All entries are calculated values: the effective electron mass, effective hole mass and ionisation energy of 10 single layers, computed with r2SCAN using GPAW.

| crystal | electron mass (mₑ) | hole mass (mₑ) | ionisation energy (eV) |
|---|---|---|---|
| Zr2PtSe2S4 | 0.841 | 0.45 | 6.38 |
| BiSbTe3 | 0.113 | 0.43 | 5.36 |
| GaInSe2 | 0.171 | 3.44 | 6.16 |
| ScTeCl | 0.863 | 1.65 | 7.27 |
| GeP | 0.263 | 2.33 | 5.92 |
| InBr | 0.310 | 0.73 | 5.38 |
| HfSn3S8 | 0.344 | 0.38 | 6.97 |
| ZrS2 | 0.534 | 0.28 | 6.81 |
| Bi2Sb2Te4SeS | 0.119 | 0.47 | 5.35 |
| HgCl2 | 0.652 | 1.41 | 8.01 |

The effective electron mass ranges from 0.113 mₑ for BiSbTe3 to 0.863 mₑ for ScTeCl. Effective electron mass and ionisation energy are positively correlated in this set: crystals whose effective electron mass is larger mostly have a higher ionisation energy. Zr2PtSe2S4 and HfSn3S8 run counter to this tendency. With 0.841 mₑ, Zr2PtSe2S4 has a larger effective electron mass than HfSn3S8 with 0.344 mₑ, but a lower ionisation energy: 6.38 eV compared with 6.97 eV. A further deviation concerns InBr. Its effective electron mass is larger than that of GaInSe2 (0.310 mₑ against 0.171 mₑ), but its ionisation energy is nevertheless lower, at 5.38 eV compared with 6.16 eV for GaInSe2.